Calculated values of the maximum shift of a host atom and gap between filled and empty levels are reported here for 9 point defects in crystals that contain silicon. All calculations used r2SCAN as implemented in GPAW.

| crystal | crystal structure | defect | max. shift of a host atom (Å) | gap between filled and empty levels (eV) |
|---|---|---|---|---|
| Si2GeSnO8 | C2 | O vacancy (site 2 of 4), cell of 23 atoms | 0.453 | 4.001 |
| Si3GeO8 | Cmmm | Ge-on-Si antisite (site 2 of 2), cell of 24 atoms | 0.078 | 4.652 |
| SiO2 | P4_12_12 | Si vacancy, cell of 23 atoms | 0.566 | 1.212 |
| SiGe2 | Pmn2_1 | Si-on-Ge antisite (next to 4 Ge), cell of 24 atoms | 0.038 | 0.836 |
| Si3Ge3Sn2 | Pm | Ge vacancy (next to 2 Ge and 2 Si), cell of 31 atoms | 2.245 | 0.000 |
| SiGe7 | R3m | Ge vacancy (site 3 of 7), cell of 31 atoms | 0.386 | 0.000 |
| SiGeSn2O8 | I-4 | O vacancy (next to 1 Ge), cell of 23 atoms | 0.280 | 1.838 |
| SiC | wurtzite | C-on-Si antisite, cell of 36 atoms | 0.198 | 2.579 |
| SiGe | P6_3mc | Li interstitial, cell of 33 atoms | 0.061 | 0.000 |

The maximum shift of a host atom and the gap between filled and empty levels of these crystals do not appear to be related in any systematic way. Of the crystals listed, 4 contain oxygen. Their mean gap between filled and empty levels is 2.926 eV, while that of the others is 0.683 eV.